The Poisson's ratio, Debye temperature and elastic constant C12 of crystals that contain thorium

The table covers 14 crystals that contain thorium. For each one it lists the Poisson's ratio, Debye temperature and elastic constant C12, as calculated in the unnamed code with r2SCAN.

| crystal | structure | Poisson's ratio | elastic Debye temperature (K) | C12 (GPa) |
|---|---|---|---|---|
| ThMg2 | cubic Laves | 0.3268 | 207 | 34.1 |
| ThRb2F6 | P-62m | 0.3116 | 248 | 36.6 |
| ThPb3 | Cu3Au type | 0.3636 | 137 | 56.8 |
| Th5Sn3 | P6_3/mcm | 0.2836 | 205 | 65.8 |
| ThP | CsCl type | 0.3382 | 240 | 65.9 |
| ThSb2 | P4/nmm | 0.3055 | 212 | 67.3 |
| ThInTe | P4/nmm | 0.2826 | 216 | 72.4 |
| ThAl8Pd4 | I4/mmm | 0.2619 | 438 | 80.3 |
| ThAl4C4 | I4/m | 0.2303 | 632 | 92.3 |
| ThN | rock salt | 0.2906 | 356 | 109.4 |
| ThRh3 | Cu3Au type | 0.3125 | 317 | 137.0 |
| ThPt2 | cubic Laves | 0.3281 | 251 | 146.7 |
| ThPt3 | Cu3Au type | 0.3886 | 200 | 152.3 |
| ThRu2 | cubic Laves | 0.4764 | 106 | 179.2 |

Of all the crystals listed, ThAl4C4 has the highest Debye temperature (632 K) and ThRu2 the lowest (106 K). As a rule, the crystals with a higher Debye temperature have a lower Poisson's ratio, though the rule is not strict. A counterexample is ThPt2, which has a higher Debye temperature than Th5Sn3 (251 K against 205 K) and still a Poisson's ratio that is higher (0.3281 against 0.2836).